Using PBE as implemented in the unnamed code, the minimum direct gap and electron affinity were calculated for 17 films that contain fluorine. The results are shown below.

```
crystal          crystal structure                     film  minimum direct gap (eV)  electron affinity (eV)
AgHF2(10-10)                  R-3m                    8.9 Å                    0.947                     5.4
Cd3Cl2F4(111)                    –  10 Å, Cl at the surface                    2.879                     5.3
CdF2(111)                 fluorite                    9.5 Å                    3.403                     5.2
Cd3Br2F4(111)                    –  10 Å, Br at the surface                    2.067                     5.1
LuYSe2F2(11-20)               R-3m                    4.0 Å                    2.814                     3.6
Cd3H2F4(111)                     –   10 Å, H at the surface                    2.382                     3.4
RbTlSnF6(11-20)               P3m1                    9.3 Å                    4.884                     3.0
KAlF4(100)                   I-4m2                   14.6 Å                    6.187                     2.7
SnF2(001)                 P4_12_12                   10.7 Å                    3.307                     2.3
NaHClF(11-20)                  R3m                    4.1 Å                    5.329                     2.2
SrClF(100)                  P4/nmm                    6.2 Å                    5.197                     1.8
KNaY2F8(11-20)                   –   8 Å, Na at the surface                    6.484                     1.5
SrF2(111)                 fluorite                   10.2 Å                    6.389                     1.4
RbKY2F8(11-20)                   –   8 Å, Rb at the surface                    6.396                     1.1
BaF2(001)                     Pnma                    8.0 Å                    6.059                     1.1
CsKY2F8(11-20)                   –   8 Å, Cs at the surface                    6.397                     1.0
Cs5Cl3F2(110)                    –   14 Å, F at the surface                    3.535                     0.8
```

The minimum direct gap ranges from 0.947 eV for AgHF2(10-10) up to 6.484 eV for KNaY2F8(11-20). On the whole, the minimum direct gap decreases as the electron affinity increases.

Not every pair follows this. Although KAlF4(100) has a larger electron affinity than Cs5Cl3F2(110) (2.7 eV against 0.8 eV), its minimum direct gap is larger (6.187 eV against 3.535 eV). Comparing CdF2(111) with Cd3H2F4(111) gives a further exception. With an electron affinity of 5.2 eV, CdF2(111) lies above Cd3H2F4(111) at 3.4 eV, so CdF2(111) has the larger electron affinity. Even so, its minimum direct gap of 3.403 eV is larger than the 2.382 eV found for Cd3H2F4(111). Averaged over the 4 crystals that contain potassium, the minimum direct gap is 6.366 eV, against 3.784 eV for the remaining crystals.